The band gap, density of states near the Fermi level, mean nearest-neighbour distance and work function of 12 films that contain zinc were obtained from PBE calculations performed with Quantum ESPRESSO 7.5 and are collected in the table.

\begin{tabular}{lrrrrrr}
\hline
crystal & crystal structure & film & band gap (eV) & DOS within 0.2 eV of the Fermi level (states/eV per atom) & mean nearest-neighbour distance (Å) & work function (eV) \\
\hline
Zn2NiCu(110) & P4/mmm & 7.7 Å & 0.00 & 0.41 & 2.50 & 4.5 \\
BaHfZn2(110) & P4/mmm & 7.5 Å & 0.00 & 1.01 & 2.95 & 2.8 \\
Ti2ZnPt(110) & P4mm & 6.8 Å & 0.00 & 1.11 & 2.64 & 4.4 \\
Hf4ZnSi(100) & I422 & 13.2 Å & 0.00 & 0.90 & 2.73 & 3.1 \\
Zn2Al5(100) & C2/m & 9.4 Å & 0.00 & 0.43 & 2.74 & 4.0 \\
ZnCu(110) & CsCl type & 10.5 Å & 0.00 & 0.36 & 2.55 & 4.6 \\
ZnCo(10-10) & P6/mmm & 15.5 Å & 0.00 & 0.80 & 2.45 & 4.5 \\
SrZnPdSi2(100) & I-4m2 & 6.4 Å & 0.00 & 0.40 & 2.58 & 3.8 \\
MnZn3(111) & Cu3Au type & 6.6 Å & 0.00 & 0.56 & 2.68 & 4.4 \\
ZnCd(11-20) & WC type & 7.3 Å & 0.00 & 0.45 & 2.76 & 4.0 \\
Zn3Ag2(10-10) & – & 12 Å, Ag at the surface & 0.00 & 0.29 & 2.66 & 4.7 \\
CaZnCd(010) & Ima2 & 8.0 Å & 0.00 & 0.72 & 2.86 & 2.9 \\
\hline
\end{tabular}

The mean nearest-neighbour distance ranges from 2.45 Å for ZnCo(10-10) to 2.95 Å for BaHfZn2(110). The mean nearest-neighbour distance and the work function are found to change in opposite directions in most cases. MnZn3(111) goes against this: its mean nearest-neighbour distance is larger than that of SrZnPdSi2(100) (2.68 Å against 2.58 Å), yet its work function is larger (4.4 eV against 3.8 eV). The mean nearest-neighbour distance of Hf4ZnSi(100), 2.73 Å, is close to that of Zn2Al5(100), 2.74 Å. The work function, however, is 3.1 eV for Hf4ZnSi(100) and 4.0 eV for Zn2Al5(100).